For 11 crystals that contain titanium, density, mean nearest-neighbour distance and maximum zone-centre phonon frequency without LO shift were calculated with PET-MAD-S 1.6 in UPET 0.3.1 and are tabulated below. The mean atomic mass requires no calculation beyond the formula.

| crystal | density (g/cm³) | mean nearest-neighbour distance (Å) | max. phonon at Γ, no LO shift (cm⁻¹) | mean atomic mass (u) |
|---|---|---|---|---|
| Ti3Al2W3C4 (P-3m1) | 8.911 | 2.2195 | 653 | 66.4 |
| TiNbMo2 (Heusler) | 8.370 | 2.7778 | 247 | 83.2 |
| TiWSi2Ge2 (F222) | 8.293 | 2.5546 | 372 | 72.2 |
| TiNb3 (P4/mmm) | 7.563 | 2.8507 | 221 | 81.6 |
| TiRuCN (R3m) | 7.042 | 2.0106 | 632 | 43.7 |
| TiCu2HgTe4 (I-42m) | 6.335 | 2.6240 | 279 | 110.7 |
| ZrHfTi2Si4 (Pmmm) | 6.155 | 2.6419 | 360 | 59.7 |
| TiAl2Ag (P4/mmm) | 5.393 | 2.8139 | 280 | 52.4 |
| Ti3CN2 (P-3m1) | 5.192 | 2.1215 | 609 | 30.6 |
| CsTiTlBr6 (P3m1) | 4.753 | 2.7356 | 248 | 96.1 |
| TiSi4C5 (Imm2) | 3.367 | 1.8973 | 882 | 22.0 |

Where the maximum zone-centre phonon frequency without LO shift is higher, the mean nearest-neighbour distance is usually smaller. One departure: TiAl2Ag exceeds CsTiTlBr6 in maximum zone-centre phonon frequency without LO shift (280 cm⁻¹ against 248 cm⁻¹), while its mean nearest-neighbour distance of 2.8139 Å is larger than the 2.7356 Å of CsTiTlBr6. The 4 crystals that contain carbon have a mean maximum zone-centre phonon frequency without LO shift of 694 cm⁻¹, against 287 cm⁻¹ for the rest.